This table contains 12 crystals of space group P-62m. Their density and volume per atom were computed in UPET 0.3.1 with PET-OMat-S+D3(BJ). The mean atomic mass is included for reference and follows from the formula rather than from the calculations.

```json
[
  {"crystal": "AlB5N6", "density (g/cm³)": 2.4, "mean atomic mass (u)": 13.8, "volume per atom (Å³)": 9.4},
  {"crystal": "ScB5N6", "density (g/cm³)": 2.7, "mean atomic mass (u)": 15.3, "volume per atom (Å³)": 9.3},
  {"crystal": "InB5N6", "density (g/cm³)": 3.5, "mean atomic mass (u)": 21.1, "volume per atom (Å³)": 9.9},
  {"crystal": "Mg6SeS5", "density (g/cm³)": 3.0, "mean atomic mass (u)": 32.1, "volume per atom (Å³)": 17.7},
  {"crystal": "Ca6SeS5", "density (g/cm³)": 2.9, "mean atomic mass (u)": 40.0, "volume per atom (Å³)": 23.2},
  {"crystal": "Zn6SeS5", "density (g/cm³)": 5.3, "mean atomic mass (u)": 52.6, "volume per atom (Å³)": 16.5},
  {"crystal": "Ga3Se3N", "density (g/cm³)": 4.0, "mean atomic mass (u)": 65.7, "volume per atom (Å³)": 27.5},
  {"crystal": "Ca3Ag3As2P", "density (g/cm³)": 5.7, "mean atomic mass (u)": 69.4, "volume per atom (Å³)": 20.2},
  {"crystal": "BaCl2", "density (g/cm³)": 3.9, "mean atomic mass (u)": 69.4, "volume per atom (Å³)": 29.3},
  {"crystal": "Cd6SeS5", "density (g/cm³)": 6.1, "mean atomic mass (u)": 76.1, "volume per atom (Å³)": 20.8},
  {"crystal": "BaLiBi", "density (g/cm³)": 6.0, "mean atomic mass (u)": 117.8, "volume per atom (Å³)": 32.7},
  {"crystal": "BaNaBi", "density (g/cm³)": 5.7, "mean atomic mass (u)": 123.1, "volume per atom (Å³)": 36.1}
]
```

For Cd6SeS5 a density of 6.1 g/cm³ was obtained, the highest in the set, and for AlB5N6 one of 2.4 g/cm³, the lowest. Where the density is higher, the mean atomic mass is mostly higher too. An exception is found in InB5N6 and Ca6SeS5: the density of InB5N6 is higher (3.5 g/cm³ against 2.9 g/cm³), yet its mean atomic mass is lower (21.1 u against 40.0 u). Although the atoms of Ca6SeS5 are heavier on average, its density is lower than that of InB5N6. The reason is that more room is taken up per atom in Ca6SeS5, 23.2 Å³ compared with 9.9 Å³, and density is given by the mean atomic mass over the volume per atom. Zn6SeS5 and BaCl2 also depart from the tendency. Although a higher density is obtained for Zn6SeS5 (5.3 g/cm³, compared with 3.9 g/cm³ for BaCl2), its mean atomic mass of 52.6 u is lower than the 69.4 u found for BaCl2. The lower density of BaCl2 compared with Zn6SeS5 is accounted for by its volume per atom of 29.3 Å³, against 16.5 Å³. As density is mean atomic mass over volume per atom, this difference in volume more than offsets the heavier atoms of BaCl2. The mean density is 2.9 g/cm³ for the 3 crystals that contain boron and 4.7 g/cm³ for all others.